**Table of calculated isotopically pure lattice thermal conductivity at 300 K and elastic constant C12 for crystals that contain scandium**

The table below lists the isotopically pure lattice thermal conductivity at 300 K and elastic constant C12 of 10 crystals that contain scandium, calculated with PBEsol in VASP 6.6.1. The column for mean atomic mass is computed from the formula of each crystal and is independent of the method used.

| crystal | structure | lattice thermal conductivity at 300 K, single isotopes (W/(m K)) | C12 (GPa) | mean atomic mass (u) |
|---|---|---|---|---|
| ScInN2 | I4_1/amd | 12.16 | 124.25 | 46.9 |
| ScPdSb | half-Heusler | 14.34 | 84.90 | 91.0 |
| Y2ScGaN4 | R3m | 3.57 | 138.48 | 43.6 |
| ScAl2GaN4 | P-42m | 64.90 | 148.22 | 28.1 |
| ScNiBi | half-Heusler | 11.46 | 57.23 | 104.2 |
| YSc2InN4 | P4mm | 9.73 | 79.90 | 43.7 |
| ScAlInN3 | P3m1 | 9.01 | 134.26 | 38.1 |
| ScBO3 | R-3c | 15.27 | 136.88 | 20.8 |
| ScAuSn | half-Heusler | 11.35 | 77.60 | 120.2 |
| ScAuGe | half-Heusler | 15.00 | 90.29 | 104.9 |

A higher elastic constant C12 mostly goes together with a lower mean atomic mass in this table. Not every pair follows the trend, however. ScAuGe has a higher elastic constant C12 than YSc2InN4, with 90.29 GPa compared with 79.90 GPa, but its mean atomic mass of 104.9 u is higher than the 43.7 u of YSc2InN4.